Below are 10 crystals of space group P4/nmm with their maximum zone-centre phonon frequency without LO shift, Young's modulus, elastic constant C11 and elastic constant C13, each calculated with PET-OMat-S using UPET.

| crystal | max. phonon at Γ, no LO shift (cm⁻¹) | Young's modulus (GPa) | C11 (GPa) | C13 (GPa) |
|---|---|---|---|---|
| KMgBi | 234 | 30 | 42.74 | 10.8 |
| KMgSb | 257 | 35 | 50.83 | 12.6 |
| KMgAs | 286 | 43 | 62.67 | 14.5 |
| NaCdSb | 139 | 24 | 47.64 | 14.8 |
| KMgP | 336 | 50 | 72.04 | 16.6 |
| InAgSe2 | 185 | 41 | 81.92 | 41.4 |
| WSiGe | 386 | 312 | 311.57 | 87.9 |
| NiAg2Sn | 186 | 50 | 133.75 | 88.0 |
| EuPd2Ge2 | 214 | 65 | 118.18 | 88.2 |
| Co2As | 319 | 124 | 234.56 | 112.1 |

WSiGe has the highest Young's modulus in the table (312 GPa), and NaCdSb has the lowest (24 GPa). Crystals with a higher elastic constant C11 mostly have a higher Young's modulus. NaCdSb runs against this: its elastic constant C11 is higher than that of KMgBi (47.64 GPa against 42.74 GPa), but its Young's modulus is lower (24 GPa against 30 GPa). The Young's modulus decreases at every step of the series KMgP 50 GPa, KMgAs 43 GPa, KMgSb 35 GPa, KMgBi 30 GPa, where one element moves down a group.